Calculated distance to the site's neighbours and change in volume per atom of point defects in crystals that contain aluminium

Calculations with PET-MAD-S 1.6 in UPET yielded the distance to the site's neighbours and change in volume per atom of 15 point defects in crystals that contain aluminium, which are listed below.

| crystal | crystal structure | defect | mean distance to neighbours (Å) | change in volume (%) |
|---|---|---|---|---|
| AlGaIn2N4 | I-4 | As-doped, cell of 32 atoms | 1.90 | -1.882 |
| AlGa4Sb5 | R3m | Se-doped, cell of 30 atoms | 2.64 | -0.437 |
| Al2Cu | I4/mcm | 25% Cd | 2.70 | 7.629 |
| AlInAs2 | P-3m1 | Be-doped, cell of 36 atoms | 2.57 | -0.833 |
| Nb3Al | Pm-3n | Zr-doped, cell of 32 atoms | 3.06 | 0.795 |
| AlGa2SbAs2 | Cm | 12.5% Ge | 2.42 | 0.026 |
| Al3Ga3As4P2 | Cm | 16.7% Hg | 2.58 | 1.642 |
| AlGa5P2N4 | P3m1 | 8.33% O | 2.11 | 1.044 |
| Al4GaB3P8 | Cm | 6.25% Si | 2.24 | 0.526 |
| ZrAl3 | I4/mmm | 4.17% Ga | 2.93 | -0.144 |
| AlCu2Ag2 | R3m | 25% Si | 2.73 | -0.728 |
| Al2NiCu | P4/mmm | Pt-doped, cell of 32 atoms | 2.74 | 1.037 |
| Mg5Al3 | C2 | 20% Cd | 3.03 | -0.548 |
| Al5GaAs6 | Pmm2 | 16.7% Se | 2.56 | 1.630 |
| HfAl2 | P6_3/mmc | Zr-doped, cell of 36 atoms | 3.11 | 0.213 |

- The change in volume per atom ranges from -1.882 % for As-doped AlGaIn2N4 to 7.629 % for Al2Cu with 25% Cd.
- A comparison of the change in volume per atom with the distance to the site's neighbours reveals no clear trend for the crystals listed.
- The change in volume per atom of AlGa5P2N4 with 8.33% O (1.044 %) is close to that of Pt-doped Al2NiCu (1.037 %), whereas the distance to the site's neighbours is clearly different, 2.11 Å against 2.74 Å.